This table gives calculated values of formation energy and minimum optical phonon frequency for 8 crystals of the Cu3Au type. The calculations were done with PBEsol in VASP. The mean atomic mass is included for comparison. It follows from the formula rather than from the calculations.

| crystal | formation energy (eV/atom) | min. optical phonon at Γ (cm⁻¹) | mean atomic mass (u) |
|---|---|---|---|
| CoCu3 | 0.18 | 178 | 62.39 |
| Ag3Bi | 0.07 | 68 | 133.15 |
| LuMg3 | -0.01 | 151 | 61.97 |
| MgSn3 | -0.08 | 42 | 95.11 |
| NaSn3 | -0.15 | 57 | 94.78 |
| AlFe3 | -0.18 | 228 | 48.63 |
| InPd3 | -0.44 | 125 | 108.52 |
| BaSn3 | -0.47 | -57 | 123.37 |

Broadly speaking, where the minimum optical phonon frequency is higher, the mean atomic mass is lower. Compared with MgSn3, Ag3Bi has the higher minimum optical phonon frequency (68 cm⁻¹ against 42 cm⁻¹), yet its mean atomic mass of 133.15 u is higher than the 95.11 u of MgSn3. We see this again for InPd3 and NaSn3. Here InPd3 has the higher minimum optical phonon frequency, 125 cm⁻¹ compared with 57 cm⁻¹ for NaSn3. Even so, its mean atomic mass is higher, at 108.52 u as opposed to 94.78 u. The highest minimum optical phonon frequency in this table is that of AlFe3, 228 cm⁻¹, while the lowest is that of BaSn3, -57 cm⁻¹. Splitting the table in two is useful here: the 3 crystals that contain tin average 14 cm⁻¹ in minimum optical phonon frequency, and the others average 150 cm⁻¹. In the table of phonon frequencies, a negative value stands for an imaginary frequency. An imaginary frequency tells us that the structure is not stable in this form.